# Poisson's ratio, Debye temperature and shear modulus of crystals that contain oxygen

Listed below are Poisson's ratio, Debye temperature and shear modulus of 16 crystals that contain oxygen. All values were calculated with r2SCAN+rVV10 using the unnamed code.

```
crystal     structure  Poisson's ratio  elastic Debye temperature (K)  shear modulus (GPa)
BaHgO2           R-3m            0.423                            137                    9
Cs4AgAu3O4       Fmm2            0.333                            142                   11
SrBi2O6         P-31m            0.305                            311                   39
Ca4Sb2O        I4/mmm            0.221                            349                   38
HfGeSn2O8          Pm            0.383                            380                   47
Sr2CuTeO6        I4/m            0.318                            439                   58
ScPb2SbO6      P4/mmm            0.266                            460                   92
ScTaO4           Pnc2            0.316                            498                   79
ScAlIn2O6       P-6m2            0.323                            541                   76
AlGaCu2O4       P-3m1            0.319                            557                   77
InBO3            R-3c            0.310                            573                   78
Sc2O3            R-3c            0.299                            700                   90
MnNiO3            R-3            0.279                            701                  114
CaBe3O4         I-42m            0.322                            736                   65
NbAlO4           Pbcn            0.292                            760                  124
MgBe3O4         I-42m            0.269                            986                  107
```

Of all entries, NbAlO4 has the highest shear modulus (124 GPa) and BaHgO2 the lowest (9 GPa). Debye temperature and shear modulus tend to rise together in this table. CaBe3O4 and ScPb2SbO6 go against this tendency. The Debye temperature of CaBe3O4 is 736 K and that of ScPb2SbO6 is 460 K, but the shear modulus of CaBe3O4, 65 GPa, is lower than that of ScPb2SbO6, 92 GPa.